## Computed density, formation energy and lattice parameter a for crystals of space group P6_3mc that contain carbon

Using PET-OMAD-S+D3(BJ) in UPET 0.3.1, we calculated the density, formation energy and lattice parameter a of 6 crystals of space group P6_3mc that contain carbon, and the results are listed below. The column for mean atomic mass is taken from the formula of each crystal, not from the calculations.

```
crystal  density (g/cm³)  mean atomic mass (u)  formation energy (eV/atom)   a (Å)
HfSiC2              7.48                    58                      -0.032  3.3124
SiSnC2              5.53                    43                       0.359  3.2952
HfSi2C3             6.30                    45                      -0.072  3.1941
TiSiC2              3.65                    25                      -0.083  3.1803
TiSi2C3             3.53                    23                      -0.140  3.1228
SiC                 3.27                    20                      -0.313  3.0613
```

Of all entries, HfSiC2 has the largest lattice parameter a at 3.3124 Å, and SiC has the smallest lattice parameter a at 3.0613 Å. On the whole, lattice parameter a and mean atomic mass go together here: where the lattice parameter a is larger, the mean atomic mass is usually higher too. Exceptions exist. Take SiSnC2: its lattice parameter a, 3.2952 Å, is larger than that of HfSi2C3, 3.1941 Å. Yet its mean atomic mass, 43 u, is lower than that of HfSi2C3, 45 u.